## Computed values of density and mean nearest-neighbour distance for crystals of two elements

Using r2SCAN in VASP 6.6.1, the density and mean nearest-neighbour distance were calculated for 19 crystals of two elements, and these values make up the table below. Unlike the other columns, the mean atomic mass was not calculated but taken from the formula of each crystal.

```
crystal    structure  density (g/cm³)  mean nearest-neighbour distance (Å)  mean atomic mass (u)
WN2         P6_3/mmc            12.33                               1.6302                 70.62
GdSb       rock salt             7.52                               3.1343                139.50
Pt2Ge           Pnma            16.35                               2.4561                154.26
SnO2              Cc             3.74                               1.9395                 50.24
LaAs       rock salt             5.97                               3.0987                106.92
LaAu            Cmcm            10.07                               3.1555                167.94
PdSn       NiAs type             9.26                               2.7416                112.56
AuPt       CsCl type            19.78                               2.7755                196.03
CuBr        wurtzite             5.27                               2.4402                 71.72
LaF3       ReO3 type             3.20                               2.3333                 48.98
AgO         P4_2/mmc             7.08                               2.1308                 61.93
In2O3          P-3m1             7.43                               2.1602                 55.53
LiPt2    cubic Laves            13.13                               2.7591                132.37
Ti2N          rutile             4.93                               2.0752                 36.58
Li2Sn5        P4/mbm             6.16                               3.0294                 86.78
ScCr2       P6_3/mmc             5.62                               2.6140                 49.65
BaS3         P-42_1m             3.86                               2.3609                 58.38
CoAg            R-3m             9.64                               2.6869                 83.40
Li2S           Pn-3m             1.08                               2.2578                 15.31
```

In most cases, the crystals with a higher mean atomic mass are also the ones whose mean nearest-neighbour distance is larger, so the two properties tend to rise together. Not all crystals fit this pattern, as the case of WN2 and LaF3 shows: the mean atomic mass of WN2 is higher (70.62 u against 48.98 u), while its mean nearest-neighbour distance is smaller (1.6302 Å against 2.3333 Å). This is not the only exception, as the values for Pt2Ge and Li2Sn5 show too: at 154.26 u, the mean atomic mass of Pt2Ge is higher than the 86.78 u of Li2Sn5, but the mean nearest-neighbour distance of Pt2Ge, 2.4561 Å, is smaller than the 3.0294 Å of Li2Sn5. With a mean atomic mass of 50.24 u, SnO2 is very close to ScCr2 at 49.65 u, yet the mean nearest-neighbour distance of SnO2 is 1.9395 Å compared with 2.6140 Å for ScCr2.